**Volume per atom and density across crystals of space group Pnnm**

For 12 crystals of space group Pnnm I calculated the volume per atom and density with PBE, using VASP, and collected the results below.

| crystal | volume per atom (Å³) | density (g/cm³) |
|---|---|---|
| Re2B | 12.5 | 17.0 |
| Pt2Se | 17.3 | 15.0 |
| Hg2Pd | 26.7 | 10.5 |
| Ru2C | 11.5 | 10.3 |
| PtF2 | 14.7 | 8.8 |
| Be2Os | 14.7 | 7.8 |
| GaC2 | 11.3 | 4.6 |
| BN2 | 5.9 | 3.6 |
| Sr2I | 48.5 | 3.4 |
| Si2N | 15.7 | 2.5 |
| CaB3 | 13.4 | 2.3 |
| Mg2Cl | 23.7 | 2.0 |

There is no clear trend linking density to volume per atom among these crystals. Density is the mean atomic mass divided by the volume per atom. With mass in u and volume in Å³, multiplying by 1.6605 gives g/cm³. The volume per atom runs from 5.9 Å³ for BN2 up to 48.5 Å³ for Sr2I.